For 20 point defects in crystals that contain tin, I calculated the maximum shift of a host atom, maximum gap near the Fermi level and outward shift of the neighbours with PBEsol as implemented in the unnamed plane-wave code. The results are collected in the following table.

| crystal | crystal structure | defect | max. shift of a host atom (Å) | max. gap near the Fermi level (eV) | mean outward shift of neighbours (Å) |
|---|---|---|---|---|---|
| GeSn3O8 | P2/m | Sn-on-Ge antisite, cell of 48 atoms | 0.13 | 1.07 | 0.120 |
| Ba2ZrSnO6 | Fm-3m | Sn-on-Zr antisite, cell of 40 atoms | 0.02 | 2.94 | −0.013 |
| SnPbB2O6 | R-3 | B vacancy, cell of 39 atoms | 0.61 | 2.90 | 0.169 |
| Ca3SnO | Pm-3m | Sn vacancy, cell of 34 atoms | 0.06 | 0.42 | 0.053 |
| SiGe3Sn2N8 | R3m | Sn vacancy (6-fold site), cell of 27 atoms | 0.11 | 0.63 | 0.021 |
| SiGe4SnN8 | R3m | N vacancy (next to 3 Ge and 1 Sn), cell of 27 atoms | 0.24 | 0.29 | −0.030 |
| SiGeSnN4 | Pm | Si-on-Sn antisite (site 1 of 2), cell of 28 atoms | 0.44 | 1.83 | −0.268 |
| Si2GeSnO8 | P1 | O vacancy (site 6 of 8), cell of 23 atoms | 0.62 | 3.21 | −0.303 |
| PtSnTeSe2S | – | Te vacancy, sheet, cell of 35 atoms | 0.27 | 0.52 | 0.102 |
| MgSnO2 | P2_1/m | O vacancy (next to 3 Mg and 1 Sn), cell of 31 atoms | 0.52 | 0.59 | 0.000 |
| SnO2 | Pbcn | O vacancy, cell of 47 atoms | 0.21 | 1.13 | −0.051 |
| MgZnSn2O6 | R3 | O vacancy (site 1 of 2), cell of 39 atoms | 0.25 | 1.57 | 0.028 |
| SnS2 | – | S vacancy, sheet, cell of 35 atoms | 0.56 | 0.66 | 0.090 |
| Hf2SiSnO8 | I-4m2 | Hf vacancy (8-fold site), cell of 23 atoms | 0.41 | 2.02 | 0.281 |
| SiSnSe2S2 | C2 | S vacancy, +3% biaxial strain in the (001) plane, cell of 29 atoms | 0.63 | 1.51 | −0.209 |
| Al2Cd3SnO8 | Cm | Al vacancy (site 2 of 2), cell of 27 atoms | 0.42 | 0.81 | 0.218 |
| Si2Ge3SnN8 | Pm | Sn-on-Ge antisite (site 1 of 3), cell of 42 atoms | 0.30 | 2.17 | 0.148 |
| Sn3Se3S | – | Sn vacancy (next to 1 S and 3 Se), sheet, cell of 27 atoms | 1.36 | 0.27 | −0.289 |
| ZnCdSn2O6 | R3 | Sn-on-Zn antisite, cell of 40 atoms | 0.16 | 0.92 | 0.029 |
| SiSn | zinc blende | Si-on-Sn antisite, cell of 32 atoms | 0.19 | 0.38 | −0.187 |

I could not identify a clear trend linking the maximum shifts of a host atom to the outward shifts of the neighbours in this set. The smallest maximum shift of a host atom in this set is that of the Sn-on-Zr antisite in Ba2ZrSnO6 (0.02 Å), and the largest is that of the Sn vacancy in Sn3Se3S (1.36 Å).